### Palladium-doped crystals: change in volume per atom, distance to the site's neighbours and substitution energy

This table collects the calculated change in volume per atom, distance to the site's neighbours and substitution energy of 9 palladium-doped crystals. All values come from MACE-MPA-0 calculations carried out in MACE.

```json
[
  {"crystal": "Fe", "crystal structure": "bcc", "defect": "Pd-doped, cell of 32 atoms", "change in volume (%)": 1.00, "mean distance to neighbours (Å)": 2.560, "substitution energy (eV)": 0.482},
  {"crystal": "Al3NiCu", "crystal structure": "P3m1", "defect": "Pd-doped, cell of 45 atoms", "change in volume (%)": 1.03, "mean distance to neighbours (Å)": 2.628, "substitution energy (eV)": -0.223},
  {"crystal": "AlCu", "crystal structure": "NiAs type", "defect": "Pd-doped, cell of 36 atoms", "change in volume (%)": 0.46, "mean distance to neighbours (Å)": 2.714, "substitution energy (eV)": -1.379},
  {"crystal": "W", "crystal structure": "bcc", "defect": "Pd-doped, cell of 32 atoms", "change in volume (%)": -0.02, "mean distance to neighbours (Å)": 2.782, "substitution energy (eV)": 1.228},
  {"crystal": "Ti3Ir", "crystal structure": "Pm-3n", "defect": "Pd-doped, cell of 32 atoms", "change in volume (%)": 0.67, "mean distance to neighbours (Å)": 2.806, "substitution energy (eV)": 0.946},
  {"crystal": "In2Au", "crystal structure": "antifluorite", "defect": "Pd-doped, cell of 24 atoms", "change in volume (%)": -1.41, "mean distance to neighbours (Å)": 2.816, "substitution energy (eV)": -0.538},
  {"crystal": "Pt", "crystal structure": "hcp", "defect": "Pd-doped, cell of 36 atoms", "change in volume (%)": -0.12, "mean distance to neighbours (Å)": 2.818, "substitution energy (eV)": -0.098},
  {"crystal": "Nb", "crystal structure": "bcc", "defect": "Pd-doped, cell of 32 atoms", "change in volume (%)": -0.76, "mean distance to neighbours (Å)": 2.874, "substitution energy (eV)": -0.858},
  {"crystal": "PbTe", "crystal structure": "rock salt", "defect": "Pd-doped, cell of 32 atoms", "change in volume (%)": -2.32, "mean distance to neighbours (Å)": 2.945, "substitution energy (eV)": 1.327}
]
```

Crystals with a larger distance to the site's neighbours tend to have a smaller change in volume per atom. Pd-doped Al3NiCu is an exception: its distance to the site's neighbours is larger than that of Pd-doped Fe (2.628 Å against 2.560 Å), yet its change in volume per atom is larger (1.03 % against 1.00 %). Of the crystals listed, Pd-doped PbTe has the largest distance to the site's neighbours (2.945 Å) and Pd-doped Fe the smallest distance to the site's neighbours (2.560 Å). Although their distances to the site's neighbours are almost equal, at 2.806 Å and 2.816 Å, Pd-doped Ti3Ir and Pd-doped In2Au differ clearly in change in volume per atom: 0.67 % against -1.41 %.

The defects considered carry no charge, and their energies assume that atoms are exchanged with the pure elements.